A computational survey of densities of states near the Fermi level in crystals of space group Amm2

The following table summarizes calculated densities of states near the Fermi level for 9 crystals of space group Amm2. The calculations employed r2SCAN as implemented in Quantum ESPRESSO. All calculations were performed on structures previously relaxed at the PBEsol level. The mean atomic mass requires no calculation and is obtained from the chemical formula. It should be borne in mind that such calculations do not indicate whether every crystal listed can be made. Some are known only on paper.

```
crystal      mean atomic mass (u)  DOS within 0.2 eV of the Fermi level (states/eV per atom)
CuAgO4                      39.24                                                      0.666
TiWSi4                      57.34                                                      0.490
FePtB2                      68.14                                                      0.367
Hf3TiN2                    101.89                                                      0.406
Ni3Pd2RuSi3                 63.80                                                      0.427
ZrTiPdSi3                   54.96                                                      0.645
ZrTiNiSi3                   47.01                                                      0.685
IrWO5                       65.15                                                      0.229
Ni3Pt2RuSi3                 83.51                                                      0.421
```

The mean atomic mass generally runs counter to the density of states near the Fermi level, being lower in crystals whose density of states near the Fermi level is higher. One departure from the trend concerns Hf3TiN2 and IrWO5: the density of states near the Fermi level of Hf3TiN2 is higher (0.406 states/eV per atom versus 0.229 states/eV per atom), yet its mean atomic mass (101.89 u) is higher than that of IrWO5 (65.15 u). Of all entries, ZrTiNiSi3 shows the highest density of states near the Fermi level, 0.685 states/eV per atom, whereas the density of states near the Fermi level of IrWO5, 0.229 states/eV per atom, is the lowest. The 4 crystals that contain titanium have a mean density of states near the Fermi level of 0.556 states/eV per atom, compared with 0.422 states/eV per atom for the remaining entries.